For 13 point defects in crystals that contain arsenic, the change in volume per atom, distance to the site's neighbours and substitution energy were calculated with r2SCAN using the unnamed plane-wave code, and the table gives the results.

<table>
<tr><th>crystal</th><th>crystal structure</th><th>defect</th><th>change in volume (%)</th><th>mean distance to neighbours (Å)</th><th>substitution energy (eV)</th></tr>
<tr><td>La6Bi3SbAs2</td><td>C2/m</td><td>Te-doped, cell of 36 atoms</td><td>-0.391</td><td>3.3435</td><td>-1.67</td></tr>
<tr><td>BiAsSe</td><td>Pnma</td><td>Sn-doped, cell of 24 atoms</td><td>0.535</td><td>2.8215</td><td>0.44</td></tr>
<tr><td>Ag3AsS4</td><td>Pmn2_1</td><td>Te-doped, cell of 32 atoms</td><td>1.500</td><td>2.7294</td><td>0.55</td></tr>
<tr><td>Cd2AsP3</td><td>C2</td><td>In-doped, cell of 24 atoms</td><td>1.325</td><td>2.7173</td><td>0.59</td></tr>
<tr><td>ZnSnAs2</td><td>I-42d</td><td>Pb-doped, cell of 32 atoms</td><td>0.661</td><td>2.7018</td><td>0.57</td></tr>
<tr><td>In2SbAs</td><td>I-42d</td><td>S-doped, cell of 32 atoms</td><td>0.422</td><td>2.6825</td><td>0.07</td></tr>
<tr><td>Al3GaInAs5</td><td>R3m</td><td>Sn-doped, cell of 40 atoms</td><td>0.537</td><td>2.6303</td><td>1.39</td></tr>
<tr><td>ZnIn2SnAs4</td><td>I-42m</td><td>Ge-doped, cell of 32 atoms</td><td>0.023</td><td>2.5804</td><td>1.29</td></tr>
<tr><td>Cu3AsSe4</td><td>I-42m</td><td>Sb-doped, cell of 32 atoms</td><td>1.158</td><td>2.5501</td><td>0.88</td></tr>
<tr><td>Cd2Si2As3P</td><td>C2</td><td>Ge-doped, cell of 32 atoms</td><td>1.012</td><td>2.5040</td><td>1.50</td></tr>
<tr><td>Al2In2AsP3</td><td>Pmm2</td><td>Ge-doped, cell of 32 atoms</td><td>0.801</td><td>2.4710</td><td>2.41</td></tr>
<tr><td>AlGaBAs3</td><td>P3m1</td><td>Si-doped, cell of 54 atoms</td><td>-0.216</td><td>2.3540</td><td>1.33</td></tr>
<tr><td>LaAsO4</td><td>I4_1/a</td><td>Ge-doped, cell of 24 atoms</td><td>0.642</td><td>1.7628</td><td>1.38</td></tr>
</table>

In most pairs, the crystal with the larger distance to the site's neighbours has the lower substitution energy. The tendency fails for Te-doped Ag3AsS4 and S-doped In2SbAs. Although Te-doped Ag3AsS4 has the larger distance to the site's neighbours, 2.7294 Å against 2.6825 Å, its substitution energy of 0.55 eV is higher than the 0.07 eV of S-doped In2SbAs.

Another case runs against the trend. Sn-doped Al3GaInAs5 has a larger distance to the site's neighbours than Sb-doped Cu3AsSe4, 2.6303 Å against 2.5501 Å, but its substitution energy of 1.39 eV is higher than the 0.88 eV of Sb-doped Cu3AsSe4. Te-doped La6Bi3SbAs2 has the largest distance to the site's neighbours, 3.3435 Å, while Ge-doped LaAsO4 has the smallest, 1.7628 Å. Only neutral defects are considered. Atoms are exchanged with the pure elements in the energies given.